## Maximum zone-centre phonon frequency without LO shift, Young's modulus and formation energy of crystals that contain niobium

Calculated values of maximum zone-centre phonon frequency without LO shift, Young's modulus and formation energy for 9 crystals that contain niobium follow. Method: PBEsol, program: VASP 6.6.1.

```json
[
  {"crystal": "ZrNbNO3", "structure": "P2_1", "max. phonon at Γ, no LO shift (cm⁻¹)": 769, "Young's modulus (GPa)": 269.27, "formation energy (eV/atom)": -2.69},
  {"crystal": "Na2NbVO6", "structure": "Fm-3m", "max. phonon at Γ, no LO shift (cm⁻¹)": 917, "Young's modulus (GPa)": 249.53, "formation energy (eV/atom)": -2.41},
  {"crystal": "TaNb2N3", "structure": "R32", "max. phonon at Γ, no LO shift (cm⁻¹)": 575, "Young's modulus (GPa)": 579.83, "formation energy (eV/atom)": -1.37},
  {"crystal": "NbPtSi", "structure": "Pnma", "max. phonon at Γ, no LO shift (cm⁻¹)": 430, "Young's modulus (GPa)": 248.37, "formation energy (eV/atom)": -0.87},
  {"crystal": "TaNbAsP", "structure": "Imm2", "max. phonon at Γ, no LO shift (cm⁻¹)": 383, "Young's modulus (GPa)": 278.42, "formation energy (eV/atom)": -0.87},
  {"crystal": "TiNb2Si2", "structure": "P4/mbm", "max. phonon at Γ, no LO shift (cm⁻¹)": 488, "Young's modulus (GPa)": 323.99, "formation energy (eV/atom)": -0.83},
  {"crystal": "Nb2WCN2", "structure": "P-6m2", "max. phonon at Γ, no LO shift (cm⁻¹)": 692, "Young's modulus (GPa)": 517.78, "formation energy (eV/atom)": -0.78},
  {"crystal": "NbSiBi", "structure": "P4/nmm", "max. phonon at Γ, no LO shift (cm⁻¹)": 364, "Young's modulus (GPa)": 215.31, "formation energy (eV/atom)": -0.29},
  {"crystal": "NbW3", "structure": "Cmmm", "max. phonon at Γ, no LO shift (cm⁻¹)": 232, "Young's modulus (GPa)": 339.26, "formation energy (eV/atom)": -0.05}
]
```

- TaNb2N3 has the highest Young's modulus in the table, 579.83 GPa, and NbSiBi the lowest, 215.31 GPa.
- Sorting by formation energy gives no recognizable pattern in Young's modulus.
- 3 entries contain nitrogen. Their Young's modulus averages 455.63 GPa, compared with 275.81 GPa for the others.